### Results for crystals of space group Pmmm that contain selenium: minimum optical phonon frequency, density, lattice parameter a and maximum zone-centre phonon frequency without LO shift

This table holds minimum optical phonon frequency, density, lattice parameter a and maximum zone-centre phonon frequency without LO shift for 6 crystals of space group Pmmm that contain selenium. The values come from MACE-MPA-0 calculations run in MACE.

| crystal | min. optical phonon at Γ (cm⁻¹) | density (g/cm³) | a (Å) | max. phonon at Γ, no LO shift (cm⁻¹) |
|---|---|---|---|---|
| W3SeO12 | −314.55 | 6.162 | 3.832 | 974.84 |
| ZrHfSiSnSe8 | −124.38 | 5.625 | 3.836 | 269.55 |
| Ca3GeSe4 | −113.39 | 4.088 | 4.185 | 219.59 |
| Mg2Pb2Te3Se | −130.87 | 6.373 | 4.367 | 191.31 |
| Ge2Pb2Te3Se | −132.10 | 6.985 | 4.385 | 152.76 |
| Sn2Pb2Te3Se | −85.74 | 7.034 | 4.520 | 123.93 |

Ranking the crystals by maximum zone-centre phonon frequency without LO shift gives the ranking by lattice parameter a turned upside down, with no crystal out of place. The 3 crystals that contain lead have a mean lattice parameter a of 4.424 Å. The others average 3.951 Å. No crystal here exceeds the lattice parameter a of Sn2Pb2Te3Se, which is 4.520 Å, and none falls below that of W3SeO12, which is 3.832 Å. A quick reading aid for the table: negative entries are imaginary frequencies, and any such mode shows that the structure is not stable as given.